### Calculated ionisation energy, minimum direct gap and electron affinity of films with (11-20) faces

The values in the table are the ionisation energy, minimum direct gap and electron affinity of 8 films with (11-20) faces, each calculated with PBEsol in GPAW 26.7.0 with local orbitals. Before these calculations, the crystal structures had been relaxed with r2SCAN.

| crystal | crystal structure | film | ionisation energy (eV) | minimum direct gap (eV) | electron affinity (eV) |
|---|---|---|---|---|---|
| Zn2BeS3(11-20) | P3m1 | 3.7 Å | 6.402 | 3.62 | 2.8 |
| HgCdTe2(11-20) | P3m1 | 9.2 Å | 5.210 | 1.18 | 4.0 |
| Ge5C(11-20) | P3m1 | 3.8 Å | 4.637 | 0.71 | 4.2 |
| CdS(11-20) | wurtzite | 10.3 Å | 6.125 | 1.70 | 4.4 |
| Li2HCl(11-20) | R-3m | 11.6 Å | 5.120 | 3.63 | 1.5 |
| SiGe(11-20) | wurtzite | 3.9 Å, H-capped | 5.421 | 3.39 | 2.3 |
| YTeCl(11-20) | P6_3mc | 8.5 Å | 5.270 | 1.88 | 3.5 |
| MgHgSe2(11-20) | R3m | 8.6 Å | 5.849 | 1.39 | 4.5 |

The largest electron affinity belonged to MgHgSe2(11-20) (4.5 eV), the smallest to Li2HCl(11-20) (1.5 eV). The electron affinity and the minimum direct gap tended to move in opposite directions in this table. A counterexample came from CdS(11-20) and HgCdTe2(11-20): with 4.4 eV the electron affinity of CdS(11-20) was larger than the 4.0 eV of HgCdTe2(11-20), but its minimum direct gap of 1.70 eV was larger than 1.18 eV.